The table below lists the elastic constant C13 and elastic constant C12 of 10 crystals of space group P3m1, all calculated with MACE-MPA-0 in MACE.

\begin{tabular}{lrr}
\hline
crystal & C13 (GPa) & C12 (GPa) \\
\hline
TaMo7N8 & 291.0 & 221 \\
W3MoB8 & 211.8 & 160 \\
Ta3NbN4 & 211.8 & 194 \\
PtSiSnC & 97.2 & 73 \\
Al4Ni3Cu3Ag2 & 80.8 & 103 \\
InNi2AuSb & 63.9 & 95 \\
LaGd3S6 & 54.0 & 62 \\
InNi2CuSb & 51.9 & 93 \\
Zn3SnO4 & 49.9 & 75 \\
CaZnCdS3 & 31.4 & 36 \\
\hline
\end{tabular}

No crystal in the table has an elastic constant C12 above that of TaMo7N8 (221 GPa) or below that of CaZnCdS3 (36 GPa). Where the elastic constant C12 is higher, the elastic constant C13 is usually higher too. For InNi2AuSb and PtSiSnC the rule breaks down. The elastic constant C12 is 95 GPa for InNi2AuSb and 73 GPa for PtSiSnC, while the elastic constant C13 is 63.9 GPa for InNi2AuSb and 97.2 GPa for PtSiSnC, so the elastic constant C13 of InNi2AuSb is lower.